**Calculated formation energy and transverse speed of sound of crystals that contain tantalum**

The formation energy and transverse speed of sound reported here for 13 crystals that contain tantalum are calculated values. They were obtained with UPET, using PET-MAD-S 1.6. Mean atomic masses were obtained from the chemical formulas rather than from the calculations.

| crystal | structure | formation energy (eV/atom) | mean atomic mass (u) | transverse speed of sound (km/s) |
|---|---|---|---|---|
| TaNbVN3 | P-6m2 | -1.33 | 61.1 | 4.779 |
| TaNbC2 | Fd-3m | -0.72 | 74.5 | 3.432 |
| TaNbN2 | Pc | -1.33 | 75.5 | 4.390 |
| Ta2Nb2PN3 | C2 | -0.99 | 77.6 | 4.039 |
| Zr2Ta3C5 | I4/mmm | -0.86 | 78.5 | 3.739 |
| HfTiTa2N4 | Pmm2 | -1.63 | 80.5 | 3.904 |
| TaWCN | Cm | -0.64 | 97.7 | 3.537 |
| TaWSiC | P3m1 | -0.27 | 101.2 | 3.335 |
| TaNbTeC | Imm2 | -0.08 | 103.4 | 2.937 |
| Ta6C2N | P312 | -0.82 | 124.9 | 2.927 |
| Ta4CN | P-3 | -0.89 | 125.0 | 2.899 |
| TaIrGe | half-Heusler | -0.67 | 148.6 | 2.398 |
| Ta4Ru3Os | C2 | -0.33 | 152.2 | 2.439 |

Where the mean atomic mass is higher, the transverse speed of sound is mostly lower. An exception to this trend is HfTiTa2N4: its mean atomic mass is higher than that of TaNbC2 (80.5 u vs 74.5 u), yet its transverse speed of sound is higher (3.904 km/s vs 3.432 km/s). A mean transverse speed of sound of 3.915 km/s is obtained for the 5 crystals that contain niobium, compared with 3.147 km/s for the rest.